Project table of films that contain boron with density of states near the Fermi level and work function

Below are calculated density of states near the Fermi level and work function for 6 films that contain boron. The method throughout is r2SCAN+SOC, and the code is the unnamed code. Before these calculations, all structures had been relaxed with r2SCAN.

```
crystal,crystal structure,film,DOS within 0.2 eV of the Fermi level (states/eV per atom),work function (eV)
ThRu2B2(001),Fddd,5.0 Å,0.29,3.146
MoB2(11-20),P6/mmm,9.1 Å,0.46,5.338
LaBC(100),I4mm,6.0 Å,0.33,3.389
ThWB4(010),Cmmm,14.4 Å,0.32,3.104
HfB2(10-11),P6/mmm,6.4 Å,0.26,4.135
ThReB4(010),Cmmm,4.8 Å,0.68,3.292
```

The density of states near the Fermi level ranges from 0.26 states/eV per atom for HfB2(10-11) up to 0.68 states/eV per atom for ThReB4(010). Do not look for a trend between the density of states near the Fermi level and the work function here, because the table does not show one.